Copper interstitials: defect formation energy and maximum shift of a host atom

The table lists defect formation energy and maximum shift of a host atom for 8 copper interstitials. All values were calculated with MACE-MPA-0+D3(BJ) in MACE.

```
crystal   crystal structure                                                                       defect  defect formation energy (eV)  max. shift of a host atom (Å)
Li6ZnCl8              Fm-3m                                            Cu interstitial, cell of 31 atoms                           1.7                           0.08
HfSeS                  P3m1                                            Cu interstitial, cell of 37 atoms                           0.2                           0.08
Al4GaP5                 R3m                                            Cu interstitial, cell of 31 atoms                           1.6                           0.12
NaSbTe2                R-3m                                            Cu interstitial, cell of 29 atoms                           0.8                           0.23
HfO2                 P2_1/c                                            Cu interstitial, cell of 25 atoms                           3.5                           0.24
Mg3ZnO4                Pmm2  Cu interstitial, +0.75% biaxial strain in the (010) plane, cell of 33 atoms                           3.9                           0.30
MgZnO2                 P3m1                                            Cu interstitial, cell of 33 atoms                           3.5                           0.97
ZnO                wurtzite                                            Cu interstitial, cell of 37 atoms                           3.4                           1.11
```

Of all the crystals here, the Cu interstitial in Mg3ZnO4 has the highest defect formation energy. Its value is 3.9 eV. The lowest defect formation energy is that of the Cu interstitial in HfSeS, 0.2 eV. There is a tendency here. Crystals with a larger maximum shift of a host atom mostly show a higher defect formation energy too. Not every crystal fits. The Cu interstitial in NaSbTe2 has a larger maximum shift of a host atom than the Cu interstitial in Li6ZnCl8 (0.23 Å against 0.08 Å), but a lower defect formation energy (0.8 eV against 1.7 eV). Group the crystals by whether they contain oxygen. There are 4 that do, with a mean defect formation energy of 3.6 eV. The others have a mean of 1.1 eV. All defects here are neutral. Energies refer to atoms exchanged with the pure elements.